The table lists the minimum direct gap, electron affinity and ionisation energy of 14 films with (100) faces, calculated with PBE+D3 in CP2K. Geometries were taken from a prior relaxation with PBE.

```
crystal           crystal structure    film  minimum direct gap (eV)  electron affinity (eV)  ionisation energy (eV)
Mg3Zn2O5(100)                  C2/m  17.5 Å                    0.286                     4.0                   4.253
Mg5CdO6(100)                   C2/m  13.9 Å                    1.024                     3.5                   4.537
Al2Ga2InSb5(100)               Imm2   6.7 Å                    0.417                     4.5                   4.708
GaIn2Sb3(100)                 I-4m2   4.6 Å                    0.761                     4.0                   4.715
CuAgAs2S2(100)               Pmn2_1   3.9 Å                    0.350                     4.8                   5.152
Ga2In3P5(100)                 I-4m2   6.1 Å                    0.935                     4.7                   5.235
Na2BiSbO4(100)                   C2  14.7 Å                    1.483                     4.0                   5.489
MgSnO2(100)                  P4/nmm   6.2 Å                    1.851                     3.7                   5.517
CaH2(100)                      Pnma   8.9 Å                    3.542                     2.4                   5.679
CsLiBr2(100)                 P4/nmm  10.5 Å                    4.188                     1.8                   6.026
InHO2(100)                   Pmn2_1  16.7 Å                    1.548                     4.9                   6.416
Si2CN4(100)                    Aea2   5.5 Å                    3.694                     3.0                   6.600
SnO2(100)                      I4/m  16.2 Å                    0.910                     6.9                   7.467
SnSiO4(100)                 P-42_1m   6.8 Å                    1.912                     5.9                   7.767
```

Where the ionisation energy is higher, the minimum direct gap is mostly larger too. SnO2(100) and MgSnO2(100) go against this tendency. The ionisation energy of SnO2(100) is higher (7.467 eV against 5.517 eV), yet its minimum direct gap is smaller: 0.910 eV against 1.851 eV. Of all entries, CsLiBr2(100) has the largest minimum direct gap (4.188 eV) and Mg3Zn2O5(100) the smallest (0.286 eV). The mean minimum direct gap is 0.704 eV for the 3 crystals that contain gallium and 1.890 eV for the others.